The table below contains 14 single layers. For each of them it gives the density of states near the Fermi level and work function, which were calculated with PBE using GPAW. The crystal structures had been relaxed with PBEsol before these calculations were made.

<table>
<tr><th>crystal</th><th>DOS within 0.2 eV of the Fermi level (states/eV per atom)</th><th>work function (eV)</th></tr>
<tr><td>Pt2WO6</td><td>0.808</td><td>7.2</td></tr>
<tr><td>TiVO4</td><td>0.570</td><td>6.4</td></tr>
<tr><td>TiTaS4</td><td>0.639</td><td>6.0</td></tr>
<tr><td>HfSnSe4</td><td>0.195</td><td>5.8</td></tr>
<tr><td>Nb2PdS6</td><td>0.157</td><td>5.6</td></tr>
<tr><td>VSbSe4</td><td>0.599</td><td>5.3</td></tr>
<tr><td>TaCrSe4</td><td>0.364</td><td>5.0</td></tr>
<tr><td>CoPd5Br2</td><td>1.123</td><td>5.0</td></tr>
<tr><td>CdCuAsBr</td><td>0.240</td><td>4.9</td></tr>
<tr><td>MoGeO3</td><td>0.613</td><td>4.8</td></tr>
<tr><td>ReWTe4</td><td>0.336</td><td>4.3</td></tr>
<tr><td>CoPd5I2</td><td>1.098</td><td>4.3</td></tr>
<tr><td>ReWS4</td><td>0.485</td><td>4.3</td></tr>
<tr><td>ReMoSe4</td><td>0.426</td><td>4.3</td></tr>
</table>

The highest density of states near the Fermi level in the table belongs to CoPd5Br2, at 1.123 states/eV per atom. The lowest belongs to Nb2PdS6, at 0.157 states/eV per atom. In this table, the density of states near the Fermi level and the work function show no clear relation to each other. If the table is split into the 3 crystals that contain palladium and the rest, the mean density of states near the Fermi level is 0.793 states/eV per atom for the first group and 0.480 states/eV per atom for the second.